### Calculated maximum zone-centre phonon frequency without LO shift and formation energy for crystals that contain indium

Below are the maximum zone-centre phonon frequency without LO shift and formation energy of 11 crystals that contain indium. All values were calculated with r2SCAN in GPAW 26.7.0.

| crystal | max. phonon at Γ, no LO shift (cm⁻¹) | formation energy (eV/atom) |
|---|---|---|
| InBP2 (P-4m2) | 646.33 | -0.0295 |
| InSb (zinc blende) | 174.75 | -0.2543 |
| Al2InSb3 (I-4m2) | 327.04 | -0.2563 |
| In3Sb2As (I-4m2) | 197.66 | -0.2799 |
| AlIn2SbAs2 (P3m1) | 318.64 | -0.3358 |
| AlInSbP (P-4m2) | 380.63 | -0.3360 |
| AlGaIn2Te4 (I-42m) | 317.14 | -0.4130 |
| InTlTe2 (I4/mcm) | 187.09 | -0.4846 |
| InCuSeS (Pmm2) | 281.65 | -0.6032 |
| AlGaIn2Se4 (I-42m) | 375.88 | -0.6896 |
| Lu3InC (Pm-3m) | 407.20 | -0.7460 |

InBP2 has the highest maximum zone-centre phonon frequency without LO shift in the table, 646.33 cm⁻¹, and InSb has the lowest, 174.75 cm⁻¹. In this table, the formation energy and the maximum zone-centre phonon frequency without LO shift show no clear relation.